**Point defects in crystals that contain arsenic: calculated maximum shift of a host atom, maximum gap near the Fermi level and outward shift of the neighbours**

The table below lists the maximum shift of a host atom, maximum gap near the Fermi level and outward shift of the neighbours of 10 point defects in crystals that contain arsenic, all of which were calculated with r2SCAN in the unnamed plane-wave code.

```
crystal      crystal structure                                                      defect  max. shift of a host atom (Å)  max. gap near the Fermi level (eV)  mean outward shift of neighbours (Å)
GaBAs2                     R3m                          As-on-B antisite, cell of 28 atoms                          0.439                               0.769                                  0.35
Al2InAsP2                 P3m1  As-on-Al antisite (next to 3 As and 1 P), cell of 54 atoms                          0.154                               0.476                                  0.13
Ga2SbAs                  P-4m2                         Sb-on-As antisite, cell of 32 atoms                          0.137                               0.479                                  0.12
In7As5P2                   R3m            As-on-P antisite (site 2 of 2), cell of 42 atoms                          0.062                               0.284                                  0.06
Cu2AgAsS4                I-42m                          S-on-As antisite, cell of 40 atoms                          0.104                               0.258                                  0.04
CuPbAsO4                   P-1                         Cu-on-Pb antisite, cell of 28 atoms                          0.640                               2.083                                  0.03
Al4Ga2Sb5As               P3m1           Ga-on-Al antisite (site 3 of 4), cell of 36 atoms                          0.014                               0.387                                  0.01
RbSn2AsBr2               P-6m2                                Sn vacancy, cell of 23 atoms                          1.004                               0.731                                 -0.10
Ga2In4As3P3                 Cm           Ga-on-In antisite (site 4 of 4), cell of 36 atoms                          0.150                               0.644                                 -0.14
GaInAs2                   Amm2                  Ga vacancy (site 2 of 2), cell of 31 atoms                          0.258                               0.376                                 -0.15
```

There is a general tendency for the maximum gap near the Fermi level to be larger where the maximum shift of a host atom is larger, even if not every crystal follows it. This tendency does not hold everywhere. The Ga vacancy in GaInAs2 has a larger maximum shift of a host atom than the Sb-on-As antisite in Ga2SbAs (0.258 Å against 0.137 Å), yet its maximum gap near the Fermi level of 0.376 eV is smaller than the 0.479 eV of the Sb-on-As antisite in Ga2SbAs. Of all the entries, the Sn vacancy in RbSn2AsBr2 shows the largest maximum shift of a host atom, namely 1.004 Å, and the Ga-on-Al antisite in Al4Ga2Sb5As the smallest, namely 0.014 Å.